We ran PBEsol calculations in VASP on 17 crystals that contain mercury, and what you see in the table are the resulting effective electron mass and minimum direct gap.

```json
[
  {"crystal": "Zn5HgTe6 (Pm)", "electron mass (mₑ)": 0.06, "minimum direct gap (eV)": 0.719},
  {"crystal": "HgSe (P3_121)", "electron mass (mₑ)": 1.14, "minimum direct gap (eV)": 0.621},
  {"crystal": "AgHgPS3 (Cc)", "electron mass (mₑ)": 0.46, "minimum direct gap (eV)": 1.177},
  {"crystal": "HgSiO3 (C2/m)", "electron mass (mₑ)": 0.22, "minimum direct gap (eV)": 0.612},
  {"crystal": "Mg2HgO3 (P-3m1)", "electron mass (mₑ)": 0.21, "minimum direct gap (eV)": 1.053},
  {"crystal": "Na2HgSe2 (I4/mmm)", "electron mass (mₑ)": 0.26, "minimum direct gap (eV)": 1.356},
  {"crystal": "Zn3CdHg2S6 (Cm)", "electron mass (mₑ)": 0.10, "minimum direct gap (eV)": 0.713},
  {"crystal": "Mg5HgTeSe5 (P3m1)", "electron mass (mₑ)": 0.13, "minimum direct gap (eV)": 0.543},
  {"crystal": "Mg2ZnHgSe4 (Cm)", "electron mass (mₑ)": 0.10, "minimum direct gap (eV)": 0.926},
  {"crystal": "AlAgHg2S4 (I-42m)", "electron mass (mₑ)": 0.09, "minimum direct gap (eV)": 0.494},
  {"crystal": "Mg2Hg3Te5 (Imm2)", "electron mass (mₑ)": 0.04, "minimum direct gap (eV)": 0.332},
  {"crystal": "Zn2HgSe2S (I-4m2)", "electron mass (mₑ)": 0.05, "minimum direct gap (eV)": 0.371},
  {"crystal": "Zn3Cd2HgTe6 (P3m1)", "electron mass (mₑ)": 0.04, "minimum direct gap (eV)": 0.336},
  {"crystal": "K2Hg3Ge2S8 (C2)", "electron mass (mₑ)": 0.38, "minimum direct gap (eV)": 1.994},
  {"crystal": "ZnHgS2 (Cm)", "electron mass (mₑ)": 0.07, "minimum direct gap (eV)": 0.460},
  {"crystal": "Zn3Hg2SeS4 (I-4m2)", "electron mass (mₑ)": 0.06, "minimum direct gap (eV)": 0.309},
  {"crystal": "Li2HgGeO4 (C222_1)", "electron mass (mₑ)": 0.38, "minimum direct gap (eV)": 1.543}
]
```

Now compare minimum direct gap with effective electron mass: crystals with a larger minimum direct gap mostly have a larger effective electron mass too. Not every crystal fits, though. Zn5HgTe6 has a minimum direct gap of 0.719 eV against 0.543 eV for Mg5HgTeSe5, but its effective electron mass, at 0.06 mₑ, is smaller than the 0.13 mₑ of Mg5HgTeSe5. Averaged over the 7 crystals that contain zinc, the effective electron mass is 0.07 mₑ, while the others come to 0.33 mₑ.

Whether all of these crystals can be made is a separate question that calculations of this kind do not answer, since some exist only on paper.